This table contains 8 crystals of space group Pm-3m that contain oxygen. Their mean nearest-neighbour distances were computed in SIESTA 5.4.2 with optB88-vdW. The mean atomic mass in the table is not a result of the calculations but follows from the formula.

\begin{tabular}{lrr}
\hline
crystal & mean atomic mass (u) & mean nearest-neighbour distance (Å) \\
\hline
SnPb3O & 151 & 2.776 \\
Sr3SnO & 80 & 2.785 \\
Zn3SnO & 66 & 2.335 \\
ZnCd3O4 & 58 & 2.326 \\
BaSr3O4 & 58 & 2.645 \\
Mg3ZnO4 & 25 & 2.137 \\
Li8S3O & 14 & 2.285 \\
Li8SO3 & 11 & 2.130 \\
\hline
\end{tabular}

A tendency is seen for the mean atomic mass to rise with the mean nearest-neighbour distance: a larger mean nearest-neighbour distance mostly goes with a higher mean atomic mass. An exception is found in Sr3SnO and SnPb3O: the mean nearest-neighbour distance of Sr3SnO is larger (2.785 Å against 2.776 Å), yet its mean atomic mass is lower (80 u against 151 u). The mean nearest-neighbour distance ranges from 2.130 Å for Li8SO3 to 2.785 Å for Sr3SnO.